### Crystals that contain cadmium: effective electron masses

The table below lists the effective electron masses of 10 crystals that contain cadmium, calculated with r2SCAN in the unnamed code. Note on the columns: the mean atomic mass is obtained from the formula, not from the calculations.

| crystal | structure | electron mass (mₑ) | mean atomic mass (u) |
|---|---|---|---|
| Zn2Cd3Sn3O8 | C2 | 0.91 | 59.51 |
| Mg3Zn2CdO6 | P3m1 | 0.35 | 34.34 |
| Mg3Cd3SeS5 | P3m1 | 0.22 | 54.12 |
| Mg2Cd2TeS3 | P3m1 | 0.20 | 62.15 |
| GaInCdSe4 | I-4 | 0.15 | 87.55 |
| Cd6SeS5 | P-62m | 0.12 | 76.14 |
| Zn3CdTe2Se2 | Fmm2 | 0.11 | 90.21 |
| CdAg2GeSe2S2 | Fmm2 | 0.10 | 77.86 |
| CdTe | wurtzite | 0.09 | 120.00 |
| CdAg2SnTe3S | Cm | 0.07 | 107.71 |

The effective electron mass is largest for Zn2Cd3Sn3O8 and smallest for CdAg2SnTe3S, at 0.91 mₑ and 0.07 mₑ respectively. Crystals with a higher mean atomic mass tend to have a smaller effective electron mass. An exception: Zn2Cd3Sn3O8 has a higher mean atomic mass than Mg3Zn2CdO6 (59.51 u and 34.34 u), but the effective electron mass of Zn2Cd3Sn3O8, 0.91 mₑ, is larger than that of Mg3Zn2CdO6, 0.35 mₑ. Of the crystals in the table, 3 contain zinc. Their mean effective electron mass is 0.46 mₑ, against 0.14 mₑ for the others. The calculations leave open whether each of these crystals can be made. Some exist only on paper.